Crystals of three elements: minimum direct gap and effective electron mass

This table holds calculated minimum direct gap and effective electron mass for 7 crystals of three elements. The method is PW91, the program Quantum ESPRESSO. Relaxation of the structures was done separately, with PBEsol.

| crystal | structure | minimum direct gap (eV) | electron mass (mₑ) |
|---|---|---|---|
| AlBiO3 | R3c | 3.04 | 0.4 |
| Si2GeO6 | C222 | 4.73 | 0.6 |
| BPO4 | I-4 | 7.67 | 0.6 |
| Cd3SeS2 | Cm | 0.87 | 0.1 |
| ScInN2 | P3m1 | 1.47 | 0.2 |
| Zn7Se3S4 | R3m | 1.41 | 0.1 |
| AlInP2 | R3m | 1.61 | 0.3 |

In most cases, the crystals with the larger minimum direct gap also have the larger effective electron mass. The mean effective electron mass is 0.5 mₑ among the 3 crystals that contain oxygen and 0.2 mₑ among the rest.